# Density, mean nearest-neighbour distance and basal-plane product of resistivity and mean free path, computed for crystals that contain gold

Calculations with PBE in VASP 6.6.1 gave the density, mean nearest-neighbour distance and basal-plane product of resistivity and mean free path of 8 crystals that contain gold shown in the table. The column for mean atomic mass is computed from the formula alone.

```
crystal	structure	mean atomic mass (u)	density (g/cm³)	mean nearest-neighbour distance (Å)	basal-plane product of resistivity and mean free path (×10⁻¹⁶ Ω m²)
LaAl3Au	I4mm	83.37	6.6	2.6885	21.7
CaAu2Si2	I4/mmm	98.04	8.4	2.6212	16.1
YAu2Si2	I4/mmm	107.80	9.6	2.5897	18.2
In2Ni3Au	P-3m1	100.45	11.0	2.6546	8.3
InAu2Sb	P-6m2	157.63	11.1	2.8542	11.9
CuAuPd3Sn	P3m1	116.41	11.9	2.6989	10.0
CoAu	P4/mmm	127.95	14.6	2.7321	7.8
MnAu4	I4/m	168.56	16.2	2.8610	11.2
```

Basal-plane product of resistivity and mean free path ranges from 7.8 ×10⁻¹⁶ Ω m² for CoAu to 21.7 ×10⁻¹⁶ Ω m² for LaAl3Au. A higher density mostly goes with a smaller basal-plane product of resistivity and mean free path. MnAu4 and In2Ni3Au do not follow this tendency. The density of MnAu4 is higher (16.2 g/cm³ vs. 11.0 g/cm³), yet its basal-plane product of resistivity and mean free path is larger than that of In2Ni3Au (11.2 ×10⁻¹⁶ Ω m² vs. 8.3 ×10⁻¹⁶ Ω m²).